# Calculated volume per atom and density of crystals of space group Imm2

We calculated the volume per atom and density of 10 crystals of space group Imm2 with MACE-MPA-0, using MACE, and collected the results in the table. These calculations say nothing about whether each crystal can actually be made. Some exist only on paper.

```
crystal       volume per atom (Å³)  density (g/cm³)
Nb2CrCN2                    10.323             7.45
TiTa2NbO8                   11.799             7.40
CdCu3Sn2O8                  12.736             6.23
Ta2Sn2Pb4O13                14.823             8.73
ZrSi3Ge5Pb                  24.752             5.00
Si3Sn2O10                   26.517             2.01
Zn2CdSe3                    25.707             5.17
Co3Ir                       11.970            12.80
Hf2Ti2TaN5                  10.747            10.87
Si2Ge                       21.298             3.35
```

Crystals with a higher density mostly have a smaller volume per atom. Nb2CrCN2 and Co3Ir break the rule: Co3Ir has a higher density (12.80 g/cm³ against 7.45 g/cm³) and still a larger volume per atom (11.970 Å³ against 10.323 Å³). Co3Ir is denser than Nb2CrCN2 even with a larger volume per atom, since its atoms weigh more on average: 92 u for Co3Ir and 46 u for Nb2CrCN2. Mean volume per atom: 24.189 Å³ for the 3 crystals that contain silicon, 14.015 Å³ for all others. Among these crystals, Nb2CrCN2 has the smallest volume per atom (10.323 Å³) and Si3Sn2O10 the largest (26.517 Å³).